I calculated the band gap and mean nearest-neighbour distance for 18 crystals that contain gallium with r2SCAN+D3(BJ), using the unnamed plane-wave code, and list the results below.

| crystal | structure | band gap (eV) | mean nearest-neighbour distance (Å) |
|---|---|---|---|
| Ga2CdSb2 | Cmmm | 0.0 | 2.8367 |
| GaInSb2 | R3m | 0.0 | 2.6906 |
| GaSb | wurtzite | 0.5 | 2.6376 |
| GaCuTe2 | I-42d | 0.8 | 2.5734 |
| V2Ga | I4/mmm | 0.0 | 2.5521 |
| Ga2Tl2Se3S | P3m1 | 0.5 | 2.5519 |
| Ga3Tl3TeSe5 | Cm | 0.5 | 2.5083 |
| Ga2TeSe | P6_3mc | 0.9 | 2.4955 |
| Ga2CuAgSe4 | I-4 | 0.6 | 2.4378 |
| GaInS3 | R3c | 0.9 | 2.4074 |
| Ga4Se3S | Pm | 1.6 | 2.4059 |
| Ga2Se2S3 | C2/m | 1.4 | 2.3573 |
| Ga5AsP4 | Imm2 | 1.7 | 2.3565 |
| Sc2GaN3 | Immm | 1.2 | 2.1643 |
| YGaIn2N4 | Cm | 0.8 | 2.0608 |
| GaInO3 | R-3c | 2.2 | 1.9885 |
| Al3GaIn4O12 | R3 | 3.1 | 1.9360 |
| AlGa2N3 | Cmc2_1 | 3.3 | 1.8994 |

The mean nearest-neighbour distance is largest for Ga2CdSb2 and smallest for AlGa2N3. As a rule, a larger band gap goes with a smaller mean nearest-neighbour distance here, with some exceptions. Ga4Se3S goes against this. Its band gap is larger than that of YGaIn2N4 (1.6 eV against 0.8 eV), yet its mean nearest-neighbour distance is larger (2.4059 Å against 2.0608 Å).